# Calculated distance to the site's neighbours and change in volume per atom for strontium-doped crystals

Here 11 strontium-doped crystals appear with their distance to the site's neighbours and change in volume per atom, each computed with r2SCAN using VASP 6.6.1.

| crystal | crystal structure | defect | mean distance to neighbours (Å) | change in volume (%) |
|---|---|---|---|---|
| Rb | bcc | Sr-doped, cell of 32 atoms | 4.8370 | -1.85 |
| KNO3 | R3m | Sr-doped, cell of 35 atoms | 2.6571 | -1.66 |
| BaAu5 | P6/mmm | Sr-doped, cell of 36 atoms | 3.5560 | -0.71 |
| Ba2ZrTaO6 | P4/mmm | Sr-doped, cell of 30 atoms | 2.9040 | -0.69 |
| ThPt2 | cubic Laves | Sr-doped, cell of 24 atoms | 3.2768 | -0.09 |
| LaNbO4 | I4_1/a | Sr-doped, cell of 24 atoms | 2.5684 | 0.74 |
| CaB6 | Pm-3m | Sr-doped, cell of 28 atoms | 3.0547 | 0.98 |
| YClO | P4/nmm | Sr-doped, cell of 24 atoms | 2.4949 | 2.53 |
| InAs | zinc blende | Sr-doped, cell of 32 atoms | 2.9446 | 2.55 |
| MgO | rock salt | Sr-doped, cell of 54 atoms | 2.2993 | 3.61 |
| YScInN3 | P3m1 | Sr-doped, cell of 24 atoms | 2.4771 | 4.00 |

A larger distance to the site's neighbours tends to go with a smaller change in volume per atom. Sr-doped ThPt2 and Sr-doped KNO3 go against this tendency: Sr-doped ThPt2 has the larger distance to the site's neighbours (3.2768 Å against 2.6571 Å), yet its change in volume per atom is larger (-0.09 % against -1.66 %). Of the crystals, 5 contain oxygen. Their mean distance to the site's neighbours is 2.5847 Å, compared with 3.3577 Å for the rest. Compare Sr-doped Ba2ZrTaO6 and Sr-doped InAs: similar distances to the site's neighbours (2.9040 Å, 2.9446 Å), clearly different changes in volume per atom (-0.69 %, 2.55 %). Of all entries, Sr-doped Rb reaches the largest distance to the site's neighbours (4.8370 Å), while Sr-doped MgO stays at the smallest (2.2993 Å).